Here I have collected change in volume per atom and substitution energy for 16 point defects in crystals that contain gallium. All values were calculated with r2SCAN+D3(BJ), using VASP 6.6.1.

```
crystal	crystal structure	defect	change in volume (%)	substitution energy (eV)
GaS	P6_3/mmc	P-doped, cell of 32 atoms	-0.204	2.069
Ga2SeS	R3m	Cl-doped, cell of 32 atoms	0.470	1.093
GaIn3Se4	P3m1	Zn-doped, cell of 32 atoms	-1.186	0.475
Ga3Se2S	P3m1	Te-doped, cell of 36 atoms	1.459	0.753
GaTe	P6_3/mmc	P-doped, cell of 32 atoms	-3.115	0.927
GaSe	P-6m2	Sn-doped, cell of 32 atoms	1.573	1.867
Ga4TeSe2S	P3m1	Hg-doped, cell of 32 atoms	-0.145	1.300
GaBP2	R3m	Cd-doped, cell of 28 atoms	0.897	2.006
GaInSe2	P3m1	Br-doped, cell of 32 atoms	0.464	0.656
Ga3InS4	P3m1	Br-doped, cell of 32 atoms	0.599	0.987
GaInSeS	R3m	Cl-doped, cell of 32 atoms	0.289	0.762
GaIn3Te2Se2	P3m1	Bi-doped, cell of 32 atoms	-0.362	1.473
GaIn2SeS3	P3m1	Sb-doped, cell of 28 atoms	1.046	1.592
GaInTeSe	R3m	Sb-doped, cell of 28 atoms	-0.939	1.230
GaTlTeSe	R3m	Br-doped, cell of 28 atoms	0.304	0.555
Ga3InSe4	P3m1	Te-doped, cell of 32 atoms	1.575	0.564
```

The largest change in volume per atom in the table belongs to Te-doped Ga3InSe4 (1.575 %), the smallest to P-doped GaTe (−3.115 %). Sorting by change in volume per atom does not bring the substitution energies into any recognisable order. The energies listed are for neutral defects, where atoms are exchanged with the pure elements.